Mean nearest-neighbour distances of crystals with the antifluorite structure

Listed below are 10 crystals with the antifluorite structure together with their mean nearest-neighbour distances. The values come from PW91 calculations performed in VASP. The mean atomic mass column follows from the formula of each crystal and is included for reference.

\begin{tabular}{lrr}
\hline
crystal & mean nearest-neighbour distance (Å) & mean atomic mass (u) \\
\hline
In2Pt & 2.81 & 141.6 \\
Ag2Pt & 2.72 & 136.9 \\
Ga2Pt & 2.61 & 111.5 \\
Cu2Pt & 2.52 & 107.4 \\
Al2Pt & 2.58 & 83.0 \\
Si2Sn & 2.85 & 58.3 \\
Na2Te & 3.17 & 57.9 \\
Li2Se & 2.60 & 31.0 \\
Na2S & 2.84 & 26.0 \\
Mg2Si & 2.75 & 25.6 \\
\hline
\end{tabular}

Among the crystals listed, Na2Te has the largest mean nearest-neighbour distance, at 3.17 Å, while Cu2Pt has the smallest, at 2.52 Å. No clear relation between the mean nearest-neighbour distance and the mean atomic mass is apparent in this table.

Ga2Pt and Li2Se have nearly the same mean nearest-neighbour distance (2.61 Å and 2.60 Å) but clearly different mean atomic masses (111.5 u and 31.0 u). Replacing one element by the next one down its group raises the mean nearest-neighbour distance at each step: Al2Pt 2.58 Å, Ga2Pt 2.61 Å, In2Pt 2.81 Å.